Computed band gap and electron affinity of selected films with (110) faces

The table below lists the band gap and electron affinity of 7 films with (110) faces. All values were calculated with LDA in GPAW. The crystal structures used here had been relaxed beforehand with r2SCAN.

```
crystal       crystal structure             film  band gap (eV)  electron affinity (eV)
HfSnS4(110)                Imma            7.7 Å           0.82                     5.6
SiO2(110)                rutile            5.9 Å           4.23                     4.2
ZnS(110)            zinc blende           11.6 Å           2.23                     4.1
Pb2TeSe(110)               P4mm            6.3 Å           0.96                     3.8
SrCaTe2(110)             P4/mmm           19.4 Å           1.66                     3.1
SnC(110)            zinc blende  9.0 Å, H-capped           1.75                     2.9
C(110)                  diamond  8.8 Å, H-capped           2.16                     1.2
```

No clear trend links the electron affinity to the band gap in this table. Among the crystals in the table, SiO2(110) has the largest band gap (4.23 eV) and HfSnS4(110) has the smallest band gap (0.82 eV).